# Crystals of three elements, computed band gap and bulk modulus

The table lists the band gap and bulk modulus of 8 crystals of three elements, calculated with revPBE in the unnamed plane-wave code. Mean atomic mass is taken from the formula, not from the calculations.

\begin{tabular}{lrrrr}
\hline
crystal & structure & band gap (eV) & mean atomic mass (u) & bulk modulus (GPa) \\
\hline
MgAl2O4 & spinel & 5.06 & 20.32 & 173 \\
TlCdF3 & cubic perovskite & 4.03 & 74.76 & 48 \\
LaAlO3 & cubic perovskite & 3.51 & 42.78 & 182 \\
BaZrO3 & cubic perovskite & 3.17 & 55.31 & 141 \\
CdAl2O4 & spinel & 2.67 & 32.91 & 165 \\
LiInTe2 & chalcopyrite & 1.39 & 94.24 & 21 \\
CsSnI3 & cubic perovskite & 0.72 & 126.46 & 13 \\
CuInS2 & chalcopyrite & 0.03 & 60.62 & 58 \\
\hline
\end{tabular}

CsSnI3 sits at the bottom in bulk modulus with 13 GPa. LaAlO3 sits at the top with 182 GPa. A higher mean atomic mass mostly goes with a lower bulk modulus in this table. LaAlO3 runs against this: its mean atomic mass is higher than that of MgAl2O4 (42.78 u against 20.32 u), yet its bulk modulus is higher (182 GPa against 173 GPa). Averaged over the 4 crystals that contain oxygen, the bulk modulus is 165 GPa. Averaged over the others, it is 35 GPa. Band gaps calculated with revPBE are usually smaller than measured ones.